Films with (100) faces compared by density of states near the Fermi level and surface energy

For a first look at films with (100) faces, the table shows the density of states near the Fermi level and surface energy of 13 of them, as calculated with PBEsol in GPAW 26.7.0.

```
crystal           crystal structure    film  DOS within 0.2 eV of the Fermi level (states/eV per atom)  surface energy (J/m²)
CeCu2Si2(100)                I4/mmm   8.1 Å                                                       2.37                    1.9
Fe2Ni3(100)                    C2/m   3.6 Å                                                       1.17                    2.6
Fe5Ni2(100)                    C2/m   8.2 Å                                                       1.15                    2.7
HfTi3(100)                     Imm2   9.0 Å                                                       1.12                    2.0
HfVNiSi2(100)                 I-4m2   7.5 Å                                                       0.95                    2.2
Al6Co2RhRu3(100)               P2/m   6.2 Å                                                       0.93                    2.5
TiGa3(100)                   I4/mmm   5.6 Å                                                       0.83                    1.7
CaCoNiP2(100)                 I-4m2   3.8 Å                                                       0.72                    1.4
TaMnGe4(100)                   C2/m  12.4 Å                                                       0.55                    1.2
NiCu5(100)                     C2/m   4.1 Å                                                       0.44                    1.7
Pt2SiGe(100)                 Pmn2_1   7.2 Å                                                       0.41                    1.5
Pd2SiGe(100)                   P2_1   9.9 Å                                                       0.35                    0.8
ZrNiSi2(100)                 Pmn2_1   7.7 Å                                                       0.34                    1.6
```

The density of states near the Fermi level runs from 0.34 states/eV per atom for ZrNiSi2(100) up to 2.37 states/eV per atom for CeCu2Si2(100). Crystals with a higher surface energy mostly have a higher density of states near the Fermi level as well. The trend is not followed by Al6Co2RhRu3(100) and CeCu2Si2(100). The surface energy of Al6Co2RhRu3(100) is higher (2.5 J/m², against 1.9 J/m² for CeCu2Si2(100)), while the density of states near the Fermi level of Al6Co2RhRu3(100), at 0.93 states/eV per atom, is lower than the 2.37 states/eV per atom of CeCu2Si2(100).